Crystals of space group P4/mmm: elastic constant C44, Debye temperature and elastic constant C33

The table lists elastic constant C44, Debye temperature and elastic constant C33 for 12 crystals of space group P4/mmm. All values are calculated with PET-OMat-S in UPET.

```
crystal    C44 (GPa)  elastic Debye temperature (K)  C33 (GPa)
TiNbCo6       150.36                          500.5      275.3
AlRh2Ir       140.01                          424.3      292.2
La2AlGaO6     118.99                          589.0      309.5
VNi2RuSi8      93.15                          503.4      236.3
AlCo5Si4       91.51                          415.6      204.0
Ta2CoCu        90.87                          235.5      256.3
K2IrMoO6       82.32                          563.2      366.8
CoRuSi4        72.79                          402.5      195.0
HfNbN2         64.95                          471.2      562.4
InNiCu2        63.09                          310.9      172.0
Li5MoP2N       57.57                          618.4      306.7
SnPbTe2         9.94                          168.9       98.6
```

The highest Debye temperature belongs to Li5MoP2N at 618.4 K, the lowest Debye temperature to SnPbTe2 at 168.9 K. Elastic constant C33 and Debye temperature tend to rise together in this table. Against the trend, AlRh2Ir has a higher elastic constant C33 than VNi2RuSi8, 292.2 GPa against 236.3 GPa, while its Debye temperature of 424.3 K is lower than the 503.4 K of VNi2RuSi8.